The maximum gap near the Fermi level and maximum atomic spin moment shown below were computed for 11 lead-doped crystals using HSE06@PBE in GPAW 26.7.0. The geometries were taken from an earlier relaxation with PBEsol.

```
crystal,crystal structure,defect,max. gap near the Fermi level (eV),max. spin moment of an atom (μB)
LiNbO3,R-3,"Pb-doped, cell of 40 atoms",3.2,0.33
AlF3,Cmcm,"Pb-doped, cell of 24 atoms",5.0,0.32
InF3,R-3c,"Pb-doped, −1.5% biaxial strain in the (0001) plane, cell of 32 atoms",3.2,0.30
Al2O3,R-3c,"Pb-doped, cell of 40 atoms",3.2,0.25
TlPF6,R-3m,"Pb-doped, −1% biaxial strain in the (0001) plane, cell of 32 atoms",5.0,0.25
Li3PO4,P-43n,"Pb-doped, cell of 32 atoms",3.6,0.23
LaBiO3,R3c,"Pb-doped, cell of 30 atoms",2.9,0.18
LaYO3,P3m1,"Pb-doped, cell of 30 atoms",3.6,0.18
LiHS,Ama2,"Pb-doped, cell of 48 atoms",2.4,0.15
Al3GaB2N6,Cm,"Pb-doped, cell of 36 atoms",2.2,0.14
K3BiO3,P2_13,"Pb-doped, cell of 28 atoms",2.7,0.13
```

A larger maximum gap near the Fermi level generally goes along with a larger maximum atomic spin moment in this set. An example of an exception is provided by Pb-doped TlPF6 and Pb-doped LiNbO3. The maximum gap near the Fermi level is larger for Pb-doped TlPF6 (5.0 eV) than for Pb-doped LiNbO3 (3.2 eV), but the maximum atomic spin moment is smaller for Pb-doped TlPF6, at 0.25 μB against 0.33 μB. Averaged over the 3 crystals that contain fluorine, the maximum gap near the Fermi level is 4.4 eV, while the remaining crystals average 3.0 eV.